### Computed band gap, mean nearest-neighbour distance and formation energy, crystals of space group P2_1/c

Included here are 10 crystals of space group P2_1/c, each with its band gap, mean nearest-neighbour distance and formation energy. The calculations were carried out in VASP 6.6.1 at the r2SCAN level.

```
crystal    band gap (eV)  mean nearest-neighbour distance (Å)  formation energy (eV/atom)
Rb2SnI6            0.960                                3.078                      -1.179
PdPtTe4            0.000                                2.733                      -0.289
K2GeBr6            1.393                                2.688                      -1.343
Pt5Te4             0.000                                2.579                      -0.346
Pt5Se4             0.000                                2.449                      -0.376
HgP2               0.291                                2.297                       0.018
Ba2TaBiO6          0.000                                2.191                      -2.678
Sr2TaBiO6          0.000                                2.141                      -2.671
Ca2TaBiO6          0.278                                2.110                      -2.687
Ca2MgWO6           3.770                                2.022                      -3.042
```

The highest formation energy in the table belongs to HgP2 (0.018 eV/atom), and the lowest to Ca2MgWO6 (-3.042 eV/atom). Sorting the table by mean nearest-neighbour distance shows that the formation energy is mostly higher where the mean nearest-neighbour distance is larger, though not in every case. Rb2SnI6 and HgP2 go against this tendency. The mean nearest-neighbour distance of Rb2SnI6 is larger (3.078 Å compared with 2.297 Å), but its formation energy, at -1.179 eV/atom, is lower than the 0.018 eV/atom of HgP2. The same holds for K2GeBr6 compared with Pt5Se4: although the mean nearest-neighbour distance of K2GeBr6 (2.688 Å) is larger than that of Pt5Se4 (2.449 Å), the formation energy of K2GeBr6 is lower, at -1.343 eV/atom against -0.376 eV/atom.